We calculated the mean nearest-neighbour distance, effective electron mass and band gap of 10 crystals that contain silicon. The method was PBEsol+U. The calculations ran in VASP.

\begin{tabular}{lrrr}
\hline
crystal & mean nearest-neighbour distance (Å) & electron mass (mₑ) & band gap (eV) \\
\hline
HfTiSi2O8 (Immm) & 1.8381 & 0.757 & 1.58 \\
SiCO4 (F-43m) & 1.4053 & 0.639 & 5.85 \\
ZrHfSi2O8 (Immm) & 1.8502 & 0.552 & 1.57 \\
SnSiO4 (F-43m) & 1.6639 & 0.486 & 2.97 \\
SiGeO4 (F-43m) & 1.6322 & 0.483 & 3.97 \\
Si3GeO8 (P2/m) & 1.7939 & 0.462 & 3.67 \\
Zn2SiGeP4 (I-4) & 2.2860 & 0.447 & 1.04 \\
MgZnSiGeP4 (I-4) & 2.3119 & 0.434 & 1.23 \\
Mg2SiGeP4 (I-4) & 2.3305 & 0.394 & 1.29 \\
HfSi2SnO8 (Immm) & 1.8427 & 0.345 & 2.50 \\
\hline
\end{tabular}

The band gap and the mean nearest-neighbour distance tend to move in opposite directions. There may be exceptions. Not every pair follows the trend. For Mg2SiGeP4, the band gap is 1.29 eV and the mean nearest-neighbour distance is 2.3305 Å. For Zn2SiGeP4, they are 1.04 eV and 2.2860 Å. So Mg2SiGeP4 has the larger band gap but the larger mean nearest-neighbour distance. Split the table into two groups. The 7 crystals that contain oxygen have a mean band gap of 3.16 eV. The rest have a mean of 1.19 eV.